Values of band gap, volume per atom and effective hole mass in crystals of space group R-3c

For 6 crystals of space group R-3c I have put together the band gap, volume per atom and effective hole mass below. None of these numbers are measured. They come from r2SCAN+rVV10 calculations run in VASP 6.6.1.

\begin{tabular}{lrrr}
\hline
crystal & band gap (eV) & volume per atom (Å³) & hole mass (mₑ) \\
\hline
B2Se3 & 1.220 & 21.3 & 0.445 \\
CaCO3 & 5.716 & 12.2 & 2.615 \\
IrTe6Br3 & 1.267 & 31.1 & 0.679 \\
B2Te3 & 0.538 & 27.3 & 0.345 \\
TaAgO3 & 2.200 & 12.0 & 1.792 \\
B2S3 & 1.527 & 17.8 & 0.563 \\
\hline
\end{tabular}

As a rough guide, the crystals whose effective hole mass is larger are mostly also the ones whose band gap is larger. Compare IrTe6Br3 with B2S3: the effective hole mass is 0.679 mₑ for IrTe6Br3 and 0.563 mₑ for B2S3, so IrTe6Br3 has the larger effective hole mass. Even so, its band gap of 1.267 eV is smaller than the 1.527 eV of B2S3. The effective hole mass ranges from 0.345 mₑ for B2Te3 up to 2.615 mₑ for CaCO3. Look at B2S3 0.563 mₑ, B2Se3 0.445 mₑ, B2Te3 0.345 mₑ, where just one element goes down the periodic table within its group. The effective hole mass decreases throughout.